Calculated degree of spin polarisation near the Fermi level and formation energy of crystals of space group R-3m

Listed here are 18 crystals of space group R-3m together with their degree of spin polarisation near the Fermi level and formation energy, as calculated in VASP at the PBEsol level.

```
crystal     degree of spin polarisation (%)  formation energy (eV/atom)
Co2NiPd                               64.07                       0.079
NaTiO2                                48.69                      −2.558
MnPd                                  45.99                       0.068
Co2Ni2Ru                              43.59                       0.128
Fe3Ni                                 42.37                       0.035
TiCr4C5                               40.94                      −0.124
Hf2Cr3CN4                             40.20                      −0.857
CoNi2Ru                               33.79                       0.139
CrMoC2                                29.33                       0.075
Co3Ir                                 27.96                       0.099
VGeN2                                 22.96                      −0.261
MgMn2Ni4Si                            22.90                      −0.239
Mn2GaTlNi4                            22.85                      −0.064
Al2Fe5                                22.78                      −0.221
Mn3Ni3Ge2                             15.83                      −0.147
RbKMn2O3                              11.04                      −1.168
AlFe6Si                                5.83                      −0.298
In2Fe3Mo3                              0.37                       0.310
```

The degree of spin polarisation near the Fermi level ranges from 0.37 % for In2Fe3Mo3 to 64.07 % for Co2NiPd. The degree of spin polarisation near the Fermi level shows no obvious dependence on the formation energy across the table. Averaged over the 4 crystals that contain cobalt, the degree of spin polarisation near the Fermi level is 42.35 %, compared with 26.58 % for the others.